The table lists the minimum direct gap, electron affinity and ionisation energy of 11 films with (100) faces. All values were calculated with SCAN in VASP. The crystal structures were relaxed with PBEsol before these calculations.

```
crystal	crystal structure	film	minimum direct gap (eV)	electron affinity (eV)	ionisation energy (eV)
Sc2GeTe4(100)	I-4m2	8.7 Å	0.6	4.1	4.70
AlIn4As3P2(100)	C2	14.0 Å	1.2	3.5	4.61
SiGeSn2O8(100)	Cmm2	9.6 Å	1.4	6.1	7.33
NbNO(100)	I4_1md	5.9 Å	1.6	4.9	6.48
Al2O3(100)	C2/m	11.5 Å	5.3	2.1	7.29
La3Ga3Se2O7(100)	–	8 Å, Se at the surface	1.5	4.7	6.17
Al5AsP4(100)	I-4	17.4 Å	1.3	4.6	5.35
Si5Ge(100)	Imm2	7.8 Å, H-capped	1.4	3.5	4.92
ZrO2(100)	–	8 Å, O at the surface	4.0	3.7	7.69
OsSbSe(100)	P2_1/c	11.7 Å	0.4	4.7	4.88
In3As2P(100)	Imm2	8.5 Å	1.2	4.0	5.20
```

Crystals with a larger minimum direct gap mostly have a higher ionisation energy as well. There are exceptions. Compare AlIn4As3P2(100) and OsSbSe(100). AlIn4As3P2(100) has the larger minimum direct gap, 1.2 eV against 0.4 eV. But its ionisation energy is lower, 4.61 eV against 4.88 eV. NbNO(100) and SiGeSn2O8(100) are another exception. NbNO(100) has the larger minimum direct gap (1.6 eV against 1.4 eV), but its ionisation energy is lower: 6.48 eV against 7.33 eV. Al2O3(100) has the largest minimum direct gap in the table, 5.3 eV. OsSbSe(100) has the smallest minimum direct gap, 0.4 eV. Mean minimum direct gap: 2.8 eV for the 5 crystals that contain oxygen, 1.0 eV for the others.